Crystals of space group R-3m compared by density and mean nearest-neighbour distance

For 14 crystals of space group R-3m, the density and mean nearest-neighbour distance given here were computed with SevenNet-0, using SevenNet. Mean atomic masses are listed for reference. They follow from the formulas rather than from the calculations.

| crystal | density (g/cm³) | mean nearest-neighbour distance (Å) | mean atomic mass (u) |
|---|---|---|---|
| Pb7Se3S4 | 7.6 | 3.0385 | 129.68 |
| YTlSe2 | 6.3 | 3.0084 | 112.81 |
| Cs2IF | 4.1 | 3.3543 | 102.93 |
| Hf4WC5 | 13.2 | 2.2756 | 95.79 |
| TaCo2Ni | 12.2 | 2.4859 | 89.38 |
| LiY3Ag2Pd2 | 6.3 | 2.8141 | 87.78 |
| InFe2Co4Pb | 10.2 | 2.5771 | 83.68 |
| LaCuO2 | 5.3 | 1.9744 | 58.61 |
| FeNi | 8.4 | 2.5081 | 57.27 |
| SiGe | 3.8 | 2.3926 | 50.36 |
| Mg8As4Br3Cl | 3.5 | 2.7563 | 48.08 |
| Sr3Nb2O8 | 4.5 | 2.0128 | 44.36 |
| Co2Ni2RuSi10 | 5.1 | 2.3157 | 41.14 |
| NaLiAs2F12 | 2.8 | 1.8204 | 25.48 |

- Of the crystals in the table, Cs2IF has the largest mean nearest-neighbour distance, at 3.3543 Å, and NaLiAs2F12 has the smallest, at 1.8204 Å.
- As a rule, though with exceptions, a crystal whose mean atomic mass is higher also has a larger mean nearest-neighbour distance.
- Not every pair follows it, however. For Hf4WC5 the mean atomic mass is 95.79 u and for Mg8As4Br3Cl it is 48.08 u, so Hf4WC5 has the higher mean atomic mass, but its mean nearest-neighbour distance of 2.2756 Å is smaller than the 2.7563 Å found for Mg8As4Br3Cl.
- A similar exception holds for LaCuO2 compared with Co2Ni2RuSi10: with 58.61 u against 41.14 u, LaCuO2 has the higher mean atomic mass, but its mean nearest-neighbour distance is smaller, at 1.9744 Å as opposed to 2.3157 Å for Co2Ni2RuSi10.